## Computed volume per atom, Debye temperature and shear modulus for crystals of the Cu3Au type

We calculated the volume per atom, Debye temperature and shear modulus of 12 crystals of the Cu3Au type. The calculations used PBE and were run in VASP 6.6.1.

| crystal | volume per atom (Å³) | elastic Debye temperature (K) | shear modulus (GPa) |
|---|---|---|---|
| CoAu3 | 16.640 | 136.2 | 17.08 |
| AgAu3 | 17.845 | 155.6 | 23.42 |
| ZnAg3 | 17.076 | 220.9 | 27.22 |
| CoAg3 | 16.487 | 237.4 | 31.36 |
| SrGa3 | 23.251 | 257.8 | 26.47 |
| AgPd3 | 15.844 | 266.6 | 44.66 |
| Pd3Rh | 14.966 | 326.4 | 67.80 |
| PtW3 | 15.870 | 330.9 | 121.47 |
| CoCu3 | 11.759 | 352.0 | 50.43 |
| NbZn3 | 15.293 | 405.6 | 72.74 |
| NbIr3 | 15.072 | 444.1 | 203.85 |
| TiAl3 | 15.751 | 596.5 | 69.76 |

The highest Debye temperature belongs to TiAl3, at 596.5 K. The lowest belongs to CoAu3, at 136.2 K. As a tendency, the Debye temperature is higher in crystals whose shear modulus is higher. PtW3 and TiAl3 go against this. PtW3 has a higher shear modulus (121.47 GPa against 69.76 GPa), yet its Debye temperature is lower (330.9 K against 596.5 K). The series CoCu3 352.0 K, CoAg3 237.4 K, CoAu3 136.2 K replaces one element by the next one down its group. The Debye temperature decreases at every step. The mean Debye temperature is 220.1 K for the 4 crystals that contain silver, and 356.2 K for the others.

With PBE, volumes tend to be slightly too large. This makes the densities slightly too low.